### Computed minimum direct gaps of crystals that contain sulfur

Here you will find calculated values of the minimum direct gaps for 10 crystals that contain sulfur. The calculations were done with PW91 in PySCF. The crystal structures had been relaxed with PBEsol before these calculations were made. The column with the mean atomic mass is derived from the formula of each crystal rather than calculated.

| crystal | structure | minimum direct gap (eV) | mean atomic mass (u) |
|---|---|---|---|
| Na2S | antifluorite | 2.49 | 26.01 |
| CaS | rock salt | 3.19 | 36.07 |
| K2S | antifluorite | 2.77 | 36.75 |
| AlAgS2 | I-42d | 1.93 | 49.74 |
| Zn2SeS | P3m1 | 1.45 | 60.45 |
| CdS | zinc blende | 1.13 | 72.23 |
| InBiS3 | R3c | 1.45 | 84.00 |
| In2TeS | Pmn2_1 | 1.18 | 97.32 |
| PbS | rock salt | 0.33 | 119.63 |
| Tl3AsSe2S | Cm | 0.35 | 125.44 |

As a general tendency, the minimum direct gap is smaller where the mean atomic mass is higher. CaS and Na2S go against this tendency. The mean atomic mass of CaS (36.07 u) is higher than that of Na2S (26.01 u), yet its minimum direct gap (3.19 eV) is larger than the minimum direct gap of Na2S (2.49 eV).